The density of states near the Fermi level and density of elemental crystals

This table gives calculated values of the density of states near the Fermi level and density for 9 elemental crystals, with every calculation done in Quantum ESPRESSO at the rev-vdW-DF2 level.

| crystal | structure | DOS within 0.2 eV of the Fermi level (states/eV per atom) | density (g/cm³) |
|---|---|---|---|
| P | R-3m | 0.145 | 3.2 |
| Pd | hcp | 2.438 | 11.7 |
| In | fcc | 0.476 | 7.1 |
| In | I4/mmm | 0.454 | 7.0 |
| Cu | fcc | 0.297 | 9.2 |
| P | I4/mmm | 0.607 | 3.3 |
| Br | Immm | 0.685 | 4.4 |
| Ag | fcc | 0.268 | 10.4 |
| Bi | Pm-3m | 0.571 | 10.0 |

In this table, the density of states near the Fermi level and the density do not seem to be related in any clear way.